Calculated volume per atom, density and formation energy for crystals that contain niobium

I ran PBE calculations in VASP 6.6.1 for 12 crystals that contain niobium. The table gives their volume per atom, density and formation energy. The mean atomic mass is simply taken from the composition.

| crystal | structure | volume per atom (Å³) | mean atomic mass (u) | density (g/cm³) | formation energy (eV/atom) |
|---|---|---|---|---|---|
| Ti5NbN6 | P-3m1 | 9.79 | 34.69 | 5.882 | -1.618 |
| Sc2TaNbO8 | P1 | 11.26 | 40.98 | 6.042 | -3.075 |
| NbFeSn2O6 | Pmm2 | 14.44 | 48.22 | 5.544 | -1.706 |
| Zr2NbN3 | P-6m2 | 11.88 | 52.90 | 7.394 | -1.287 |
| NbN | P6_3/mmc | 10.88 | 53.46 | 8.155 | -0.985 |
| Hf2NbWO8 | P1 | 11.24 | 63.48 | 9.377 | -2.761 |
| TaNb3N4 | P3m1 | 13.20 | 64.46 | 8.111 | -0.789 |
| ZrTaNbN3 | C2/c | 11.25 | 67.85 | 10.013 | -1.235 |
| TaNb2N3 | P-62m | 10.73 | 68.13 | 10.542 | -1.124 |
| Nb4ZnPbC2 | P-6m2 | 15.70 | 83.53 | 8.836 | -0.356 |
| NbVW2 | P2/m | 15.91 | 127.88 | 13.348 | -0.043 |
| TaNb2WMo | Amm2 | 17.15 | 129.31 | 12.523 | -0.091 |

Crystals with a higher mean atomic mass mostly have a higher formation energy as well. It is a tendency, not a strict rule. Compare Hf2NbWO8 with Ti5NbN6. Hf2NbWO8 has the higher mean atomic mass of the two, 63.48 u against 34.69 u. Its formation energy is still lower, -2.761 eV/atom against -1.618 eV/atom. NbVW2 has the highest formation energy in the table, at -0.043 eV/atom. Sc2TaNbO8 has the lowest, at -3.075 eV/atom. Hf2NbWO8 and TaNb3N4 have nearly the same mean atomic mass, 63.48 u and 64.46 u. Their formation energy differs clearly, -2.761 eV/atom against -0.789 eV/atom.

Measured volumes are usually slightly smaller than those from PBE. So the densities here are probably slightly too low. Not all of these crystals are known to be makeable. Calculations of this kind cannot settle that. Some exist only on paper.